Calculated values of outward shift of the neighbours and density of states near the Fermi level for 19 point defects in crystals that contain nitrogen are given below. All runs used PBE in VASP 6.6.1.

```
crystal    crystal structure                                                              defect  mean outward shift of neighbours (Å)  DOS within 0.4 eV of the Fermi level (states/eV per atom)
TaRuN                 P4/nmm                                        Ta vacancy, cell of 23 atoms                                  0.07                                                       0.67
TiWN                    P3m1                                        Ti vacancy, cell of 26 atoms                                  0.01                                                       0.49
TaNbCN                  P3m1                                   N-on-C antisite, cell of 36 atoms                                  0.00                                                       0.48
W5MoN6                  Pmm2                           N vacancy (site 3 of 4), cell of 23 atoms                                 −0.05                                                       0.46
TiN                   I4/mmm  N vacancy, +3% biaxial strain in the (001) plane, cell of 31 atoms                                  0.12                                                       0.46
MoN                   P6_3mc                          Mo vacancy (site 2 of 2), cell of 31 atoms                                  0.00                                                       0.45
HfTi2N3               I4/mmm                 N vacancy (next to 1 Hf and 5 Ti), cell of 29 atoms                                  0.09                                                       0.43
TaMoN2                  P3m1                          Ta vacancy (site 1 of 2), cell of 31 atoms                                  0.06                                                       0.42
ZrTiN2                P4/mmm                                        Zr vacancy, cell of 31 atoms                                  0.01                                                       0.40
Zr3NbN4               I4/mmm                          Zr vacancy (site 2 of 3), cell of 31 atoms                                  0.04                                                       0.40
Zr2HfTiN4             P4/mmm                                        Hf vacancy, cell of 31 atoms                                  0.06                                                       0.37
HfTi2CN2              I4/mmm                                 Hf-on-Ti antisite, cell of 30 atoms                                  0.03                                                       0.35
ZrHf3N4                Pm-3m                                 Zr-on-Hf antisite, cell of 32 atoms                                  0.04                                                       0.30
ZrN                NiAs type                                         N vacancy, cell of 35 atoms                                  0.04                                                       0.30
TaW3N4                  Amm2                           W vacancy (site 1 of 3), cell of 23 atoms                                  0.06                                                       0.29
NaCrN2                 I-42d                                 Na-on-Cr antisite, cell of 32 atoms                                  0.46                                                       0.25
ZrHfCN                   R3m                                 Hf-on-Zr antisite, cell of 28 atoms                                 −0.02                                                       0.24
Ga4AsPN2                P3m1                          Ga vacancy (next to 3 N), cell of 31 atoms                                  0.23                                                       0.23
Ga4PN3                  P3m1                                  Ga-on-P antisite, cell of 32 atoms                                  0.06                                                       0.05
```

The outward shift of the neighbours was largest for the Na-on-Cr antisite in NaCrN2 (0.46 Å) and smallest for the N vacancy in W5MoN6 (−0.05 Å). No clear tendency linked the density of states near the Fermi level to the outward shift of the neighbours among these crystals.